# Computed defect formation energy and outward shift of the neighbours for a set of zinc vacancies

Listed: defect formation energy and outward shift of the neighbours of 11 zinc vacancies. All values were calculated with PBEsol in GPAW 26.7.0.

| crystal | crystal structure | defect | defect formation energy (eV) | mean outward shift of neighbours (Å) |
|---|---|---|---|---|
| MgZn3O4 | P3m1 | Zn vacancy (site 3 of 3), cell of 31 atoms | 5.683 | 0.16 |
| MgZnS2 | P-4m2 | Zn vacancy, +1.5% biaxial strain in the (001) plane, cell of 31 atoms | 4.660 | 0.06 |
| MgZn2BeS4 | R3m | Zn vacancy (site 1 of 2), cell of 31 atoms | 4.109 | -0.09 |
| CdZnS2 | P3m1 | Zn vacancy (site 2 of 2), cell of 31 atoms | 4.024 | 0.02 |
| Zn5CdS6 | P3m1 | Zn vacancy (site 2 of 5), cell of 35 atoms | 4.015 | -0.09 |
| ZnSiN2 | R3m | Zn vacancy, cell of 27 atoms | 3.601 | -0.03 |
| Zn3CdSe2S2 | Cmm2 | Zn vacancy (site 2 of 2), cell of 31 atoms | 3.458 | -0.10 |
| ZnHgSe2 | R3m | Zn vacancy, cell of 27 atoms | 2.641 | -0.09 |
| Zn2TeSe | P3m1 | Zn vacancy (next to 1 Se and 3 Te), +3% biaxial strain in the (0001) plane, cell of 35 atoms | 2.540 | -0.17 |
| ZnCdTeSe | P3m1 | Zn vacancy, cell of 35 atoms | 2.463 | -0.18 |
| ZnS | I-4m2 | Zn vacancy, −1% biaxial strain in the (001) plane, cell of 31 atoms | 2.383 | -0.10 |

The defect formation energy ranges from 2.383 eV for the Zn vacancy in ZnS to 5.683 eV for the Zn vacancy in MgZn3O4. A higher defect formation energy tends to go with a larger outward shift of the neighbours, though not in every case.

Against the tendency, the outward shift of the neighbours of the Zn vacancy in MgZn2BeS4 is smaller than that of the Zn vacancy in ZnSiN2 (-0.09 Å against -0.03 Å), although the Zn vacancy in MgZn2BeS4 has the higher defect formation energy (4.109 eV against 3.601 eV). Averaged over the 3 crystals that contain magnesium, the defect formation energy is 4.817 eV. Over the remaining crystals it is 3.141 eV.